We calculate the minimum optical phonon frequency, lattice parameter b, transverse speed of sound and Poisson's ratio of 7 crystals of space group P1 that contain sulfur with PET-OMat-S, using UPET, and collect the results in the table below.

| crystal | min. optical phonon at Γ (cm⁻¹) | b (Å) | transverse speed of sound (km/s) | Poisson's ratio |
|---|---|---|---|---|
| ScAgTeS | 19 | 7.547 | 1.34 | 0.403 |
| TlAgTeS | 23 | 7.680 | 1.42 | 0.346 |
| CuAg2HgAs2S6 | 25 | 6.672 | 1.68 | 0.308 |
| MgAg2HgAs2S6 | 28 | 6.679 | 1.73 | 0.282 |
| ZnAg2HgAs2S6 | 30 | 6.613 | 1.76 | 0.289 |
| Ag4SiGeS6 | 23 | 6.757 | 1.86 | 0.359 |
| Li4SiGeS6 | 85 | 6.602 | 2.78 | 0.285 |

The lattice parameter b and the minimum optical phonon frequency tend to run in opposite directions: where the lattice parameter b is larger, the minimum optical phonon frequency is usually lower. A case that does not fit is the comparison of TlAgTeS (lattice parameter b 7.680 Å, minimum optical phonon frequency 23 cm⁻¹) with ScAgTeS (lattice parameter b 7.547 Å, minimum optical phonon frequency 19 cm⁻¹), where the larger lattice parameter b is accompanied by a higher minimum optical phonon frequency. The lattice parameter b barely separates ZnAg2HgAs2S6 (6.613 Å) from Li4SiGeS6 (6.602 Å), while the minimum optical phonon frequency does: 30 cm⁻¹ against 85 cm⁻¹.